# Calculated band gaps of crystals of three elements

The following values of band gaps were calculated for 7 crystals of three elements with PBEsol, using GPAW 26.7.0. Structural relaxation preceded these calculations and was carried out with LDA. No calculation is involved in the mean atomic mass, which is determined by the formula. As is usual for PBEsol, the calculated band gaps are expected to be smaller than measured ones.

\begin{tabular}{lrrr}
\hline
crystal & structure & mean atomic mass (u) & band gap (eV) \\
\hline
Ti3SnC4 & P-43m & 38.8 & 1.2 \\
PdPtSi2 & Pmc2\_1 & 89.4 & 0.0 \\
TlCuO & Pmmm & 94.6 & 0.0 \\
SiGeO4 & P-6m2 & 27.5 & 4.5 \\
Cd3HgTe4 & Pm-3m & 131.0 & 0.0 \\
ScBiO3 & P3m1 & 60.4 & 1.4 \\
TiOF2 & P4/mmm & 25.5 & 2.0 \\
\hline
\end{tabular}

The band gap is mostly smaller where the mean atomic mass is higher, though not in every case. SiGeO4 and TiOF2 run against this tendency: SiGeO4 has the higher mean atomic mass (27.5 u against 25.5 u), yet its band gap is larger (4.5 eV against 2.0 eV). The mean band gap is 2.0 eV among the 4 crystals that contain oxygen and 0.4 eV among the others.